### Crystals that contain potassium, calculated mean nearest-neighbour distances

The table below lists the mean nearest-neighbour distances of 10 crystals that contain potassium, calculated with SevenNet-l3i5 in SevenNet 0.13.0. We did not compute the mean atomic mass. It was obtained from the chemical formula.

```
crystal	structure	mean nearest-neighbour distance (Å)	mean atomic mass (u)
KNaTaNbO6	Pmmm	2.1708	43.2
K2Zn6O7	P4_2/mnm	2.0661	38.8
KSbF6	P4_2/mcm	2.0127	34.4
KScZr2O6	P4/mmm	2.2140	36.2
KBiO3	cubic perovskite	2.3190	59.2
K2ReCl2F4	P4/mmm	2.4522	45.7
K4HgP2	R-3m	2.9433	59.8
KTiS2	R-3m	2.6670	37.8
KLaTi2O6	Amm2	2.0704	37.0
KBr	CsCl type	3.5009	59.5
```

There was a general trend in the table for the mean nearest-neighbour distance to be larger when the mean atomic mass was higher. Comparing K2Zn6O7 with KScZr2O6 gave an exception. K2Zn6O7 had a higher mean atomic mass, 38.8 u against 36.2 u, and still a mean nearest-neighbour distance that was smaller, 2.0661 Å against 2.2140 Å. The mean atomic mass hardly separated KBiO3 (59.2 u) from K4HgP2 (59.8 u). The mean nearest-neighbour distance did: 2.3190 Å for KBiO3, 2.9433 Å for K4HgP2. The largest mean nearest-neighbour distance in the table was found for KBr, at 3.5009 Å. The smallest mean nearest-neighbour distance was that of KSbF6, at 2.0127 Å. The calculations did not establish that every crystal here can be made. Several are so far only on paper.